## Computed density, minimum optical phonon frequency and volume per atom of crystals of space group P4/mmm

All 6 crystals of space group P4/mmm in the table were run through VASP 6.6.1 with PBE+D3 to obtain their density, minimum optical phonon frequency and volume per atom.

| crystal | density (g/cm³) | min. optical phonon at Γ (cm⁻¹) | volume per atom (Å³) |
|---|---|---|---|
| K2BrCl | 2.289 | 48.51 | 35.1 |
| NaBi | 6.919 | 96.13 | 27.8 |
| NaPb | 6.928 | 105.91 | 27.6 |
| NaSb | 4.780 | 113.27 | 25.1 |
| NaAs | 4.173 | 137.83 | 19.5 |
| LiBi | 7.795 | 189.44 | 23.0 |

There is a general tendency for a larger volume per atom to come with a lower minimum optical phonon frequency. Not every pair follows the tendency. The volume per atom of LiBi is larger than that of NaAs (23.0 Å³ versus 19.5 Å³), while its minimum optical phonon frequency of 189.44 cm⁻¹ is higher than the 137.83 cm⁻¹ of NaAs. Range of minimum optical phonon frequency: from 48.51 cm⁻¹ for K2BrCl up to 189.44 cm⁻¹ for LiBi.